**Calculated gap between filled and empty levels and maximum atomic spin moment of point defects in crystals that contain antimony**

This table covers 6 point defects in crystals that contain antimony. For each crystal it gives the gap between filled and empty levels and maximum atomic spin moment. The values come from calculations with LDA, run in GPAW 26.7.0. Before these calculations, the structures were relaxed with another method. That method was r2SCAN.

```
crystal	crystal structure	defect	gap between filled and empty levels (eV)	max. spin moment of an atom (μB)
Li2TaSbO6	R3	Mo-doped, cell of 40 atoms	0.00	0.642
CdSb2O6	P-31m	Sn-doped, cell of 27 atoms	0.00	0.060
Li3SbS3	R-3	Si-doped, cell of 28 atoms	0.54	0.232
BSbO4	I-4	B vacancy, cell of 23 atoms	0.05	0.366
Al4SbP3	Amm2	Sb-on-Al antisite (next to 2 P and 2 Sb), cell of 32 atoms	0.00	0.000
BiSb3Br4O4	–	Sn-doped, sheet, cell of 24 atoms	0.10	0.244
```

Sorting these crystals by gap between filled and empty levels gives no clear pattern in the maximum atomic spin moment.